Computed formation energy, density of states near the Fermi level, mean nearest-neighbour distance and density of selected crystals that contain silicon

The table lists the formation energy, density of states near the Fermi level, mean nearest-neighbour distance and density of 6 crystals that contain silicon, calculated with PBEsol+D3(BJ) in GPAW.

| crystal | structure | formation energy (eV/atom) | DOS within 0.2 eV of the Fermi level (states/eV per atom) | mean nearest-neighbour distance (Å) | density (g/cm³) |
|---|---|---|---|---|---|
| SiC | NiAs type | 0.36 | 0.113 | 2.0190 | 4.05 |
| SiC | rock salt | 0.31 | 0.127 | 2.0082 | 4.11 |
| AlInSi | half-Heusler | 0.28 | 0.251 | 2.7227 | 4.54 |
| SrAl2GaSi | P-3m1 | -0.22 | 0.300 | 2.6522 | 3.60 |
| CaSi2 | R-3m | -0.46 | 0.253 | 2.5984 | 2.51 |
| CaSi2 | I4_1/amd | -0.50 | 0.250 | 2.5248 | 2.77 |

- Values of the formation energy range from -0.50 eV/atom for CaSi2 (I4_1/amd) to 0.36 eV/atom for SiC (NiAs type).
- The formation energy and the density tend to rise together, with a higher formation energy usually accompanied by a higher density.
- An exception is seen for SiC (NiAs type) and AlInSi: SiC (NiAs type) has the higher formation energy of the two (0.36 eV/atom against 0.28 eV/atom), yet its density is lower (4.05 g/cm³ against 4.54 g/cm³).